## Computed values of band gaps for crystals that contain selenium

The band gaps of 19 crystals that contain selenium were obtained from HSE06@PBE calculations run in GPAW 26.7.0, and the results are tabulated here. Before these calculations, all structures had been relaxed with PBEsol. The mean atomic mass in the table was not a result of the calculations but followed from the formula.

| crystal | band gap (eV) | mean atomic mass (u) |
|---|---|---|
| Na2SeO4 (Cmcm) | 5.34 | 27.0 |
| Mg4Se3S (Pm-3m) | 2.86 | 45.8 |
| Ba2SeSO6 (Pm) | 5.15 | 48.2 |
| Mg3Zn5Se4S4 (Pm) | 2.93 | 52.7 |
| MgCdSeS (Pmm2) | 2.56 | 61.9 |
| LiYSe2 (R-3m) | 2.35 | 63.4 |
| NaAsSe2 (Cm) | 1.02 | 64.0 |
| ZnCdSeS (Pmm2) | 1.94 | 72.2 |
| Mg3Pb3SeS5 (P3m1) | 0.91 | 77.8 |
| CsSe3Cl (R3m) | 2.13 | 81.1 |
| Mg2Hg2Se3S (Fmm2) | 1.57 | 89.8 |
| CsRbSe3 (Cmc2_1) | 1.32 | 91.1 |
| Mg2Cd2Te3Se (Fmm2) | 2.17 | 91.9 |
| Cd4TeSe3 (P3m1) | 0.83 | 101.8 |
| ZrHf3Se8 (P-42m) | 1.25 | 104.9 |
| CdPb4SeS4 (Cm) | 1.09 | 114.8 |
| Cd6Te5Se (P3m1) | 1.16 | 116.0 |
| TaTl3Se4 (I-43m) | 2.68 | 138.7 |
| Pb3Te2Se (C2/c) | 0.81 | 159.3 |

The largest band gap in the table, 5.34 eV, was found for Na2SeO4. The smallest, 0.81 eV, was found for Pb3Te2Se. In most cases, a larger band gap went with a lower mean atomic mass. The tendency did not hold for TaTl3Se4 and NaAsSe2. TaTl3Se4 had a band gap of 2.68 eV and a mean atomic mass of 138.7 u, while NaAsSe2 had 1.02 eV and 64.0 u, so the larger band gap came with the higher mean atomic mass. Of the crystals in the table, 3 contain lead. Their band gap averaged 0.94 eV, whereas the others averaged 2.33 eV.